### Table of gap between filled and empty levels and defect formation energy for point defects in crystals that contain molybdenum

We calculated the gap between filled and empty levels and defect formation energy of 8 point defects in crystals that contain molybdenum with PBE+D3(BJ) in VASP 6.6.1, and the table summarizes the results.

| crystal | crystal structure | defect | gap between filled and empty levels (eV) | defect formation energy (eV) |
|---|---|---|---|---|
| W4MoSe5S5 | Cm | S-on-Se antisite (site 4 of 5), cell of 30 atoms | 0.87 | -0.6 |
| WMoS4 | Pm | W-on-Mo antisite, cell of 36 atoms | 0.93 | 0.2 |
| WMoSe4 | P-6m2 | O interstitial, cell of 25 atoms | 0.70 | 0.9 |
| MoTeSe | P-6m2 | Mo vacancy (next to 6 Te), cell of 23 atoms | 0.00 | 2.9 |
| Mo2Se3S | P3m1 | Mo interstitial, cell of 25 atoms | 0.00 | 3.0 |
| WMoTe2S2 | P-6m2 | Te-on-Mo antisite, cell of 24 atoms | 0.00 | 3.8 |
| MoSeS | P3m1 | Mo vacancy (site 1 of 4), cell of 35 atoms | 0.00 | 5.8 |
| Mo2SeS3 | P3m1 | Se-on-Mo antisite (next to 3 S and 3 Se), cell of 24 atoms | 0.00 | 5.9 |

Crystals with a higher defect formation energy mostly have a smaller gap between filled and empty levels, though this is a tendency and not a strict rule. Compare the W-on-Mo antisite in WMoS4 with the S-on-Se antisite in W4MoSe5S5. Although the W-on-Mo antisite in WMoS4 has the higher defect formation energy (0.2 eV versus -0.6 eV), its gap between filled and empty levels of 0.93 eV is larger than the 0.87 eV of the S-on-Se antisite in W4MoSe5S5. Averaged over the 4 crystals that contain tungsten, the defect formation energy is 1.1 eV. For the remaining crystals the mean is 4.4 eV. Of all the crystals listed, the Se-on-Mo antisite in Mo2SeS3 has the highest defect formation energy, at 5.9 eV. The lowest value belongs to the S-on-Se antisite in W4MoSe5S5, at -0.6 eV.